# A survey of crystals that contain fluorine by calculated Debye temperature, shear modulus and longitudinal speed of sound

The table below collects the calculated Debye temperature, shear modulus and longitudinal speed of sound of 12 crystals that contain fluorine, obtained with PBEsol in VASP.

```
crystal    structure  elastic Debye temperature (K)  shear modulus (GPa)  longitudinal speed of sound (km/s)
MgMnF4          Cmmm                          464.6                   36                                 6.4
BeF2          P3_121                          441.0                   21                                 4.5
LiPF6            R-3                          379.6                   19                                 4.0
Sr3CdF8        Pm-3m                          345.5                   32                                 5.1
BiCN2F          Cmcm                          343.2                   41                                 4.3
BaSrF4          R-3m                          315.6                   29                                 4.7
RbKCd2F6       Fm-3m                          295.6                   23                                 4.6
BaSnF6          R-3m                          283.8                   23                                 4.1
BaCd3F8        Pm-3m                          266.6                   22                                 4.5
Cs2AlAgF6      Fm-3m                          203.6                   12                                 3.6
Cs2CuBiF6     P4/mmm                          200.7                   15                                 3.0
Rb4I3F         Pm-3m                          123.2                    6                                 2.4
```

Crystals with a higher Debye temperature mostly have a higher longitudinal speed of sound as well. One exception is LiPF6: its Debye temperature is higher than that of RbKCd2F6 (379.6 K against 295.6 K), yet its longitudinal speed of sound, 4.0 km/s, is lower than that of RbKCd2F6, 4.6 km/s. In the comparison of BeF2 with BaSrF4, the tendency is also broken. Here BeF2 shows the higher Debye temperature, 441.0 K as opposed to 315.6 K, but a longitudinal speed of sound of 4.5 km/s that is lower than the 4.7 km/s of BaSrF4. Of the crystals listed, MgMnF4 has the highest Debye temperature, 464.6 K, and Rb4I3F the lowest, 123.2 K.